**Table of transverse speed of sound, volume per atom and band gap for crystals of four elements**

Calculations with LDA in GPAW gave the transverse speed of sound, volume per atom and band gap of 12 crystals of four elements, which are collected in this table.

```
crystal               transverse speed of sound (km/s)  volume per atom (Å³)  band gap (eV)
Sr2ZrSnO6 (Fm-3m)                                  4.0                  13.2            4.5
LiZrSiP (P4/nmm)                                   4.6                  15.0            0.0
Ba2NbAlO6 (Fm-3m)                                  4.1                  12.2            3.1
AlGaAsP (I2_12_12_1)                               3.4                  21.2            1.3
ScZrCo4Si4 (Cmmm)                                  4.2                  12.9            0.0
CsMg4As2P (P4/mmm)                                 2.6                  24.6            1.1
K2Li2SeS (Imma)                                    2.7                  21.2            2.9
SrAlGeH (P3m1)                                     3.2                  18.2            0.5
Mg2SiGeO6 (R3)                                     5.1                   9.1            4.9
Y4AsPS3 (P-6m2)                                    2.8                  23.4            0.0
BaSr3Li4P4 (C2/m)                                  3.3                  21.7            1.0
SrScGeH (P-6m2)                                    2.7                  19.5            0.0
```

The transverse speed of sound ranged from 2.6 km/s for CsMg4As2P to 5.1 km/s for Mg2SiGeO6. Crystals with a larger volume per atom mostly had a lower transverse speed of sound. The tendency did not hold for BaSr3Li4P4 and SrScGeH. BaSr3Li4P4 had a volume per atom of 21.7 Å³ and a transverse speed of sound of 3.3 km/s, while SrScGeH had 19.5 Å³ and 2.7 km/s, so the larger volume per atom came with the higher transverse speed of sound. A further exception was found for LiZrSiP and Ba2NbAlO6: LiZrSiP had the larger volume per atom (15.0 Å³ against 12.2 Å³), yet its transverse speed of sound was higher than that of Ba2NbAlO6 (4.6 km/s against 4.1 km/s). Splitting the table into the 3 crystals that contain silicon and the rest gave mean transverse speeds of sound of 4.6 km/s and 3.2 km/s.